The table lists 12 films with (11-20) faces with their band gap and electron affinity. I calculated all values with LDA in CP2K. Structures had been relaxed with PBEsol prior to these runs.

```
crystal            crystal structure             film  band gap (eV)  electron affinity (eV)
AlGa2InSb4(11-20)               P3m1            6.6 Å            0.5                    4.62
CdHg2S3(11-20)                  P3m1            4.2 Å            1.5                    4.31
SiGe3(11-20)                    P3m1  7.9 Å, H-capped            1.4                    3.01
GaBAs2(11-20)                    R3m            3.7 Å            1.4                    4.15
GaAlN2(11-20)                   P3m1            4.7 Å            1.6                    4.15
MgZnO2(11-20)                   P3m1            4.9 Å            2.1                    3.84
Si2GeSn(11-20)                  P3m1  6.1 Å, H-capped            1.8                    3.19
Al4InSb5(11-20)                  R3m            8.8 Å            0.7                    4.26
Si3Ge2Sn(11-20)                 P3m1  8.1 Å, H-capped            1.2                    3.27
GaInCu2O4(11-20)               P-3m1            7.8 Å            0.2                    4.79
Ga5As4P(11-20)                   R3m            6.0 Å            0.2                    4.96
Ga2AsN(11-20)                    R3m            5.4 Å            0.3                    4.75
```

The band gap and the electron affinity tend to move in opposite directions in this table. CdHg2S3(11-20) and Si3Ge2Sn(11-20) do not fit the tendency. With 1.5 eV against 1.2 eV, CdHg2S3(11-20) has the larger band gap, while its electron affinity of 4.31 eV is larger than the 3.27 eV of Si3Ge2Sn(11-20). Mean band gap: 0.5 eV for the 3 crystals that contain indium, 1.3 eV for all others.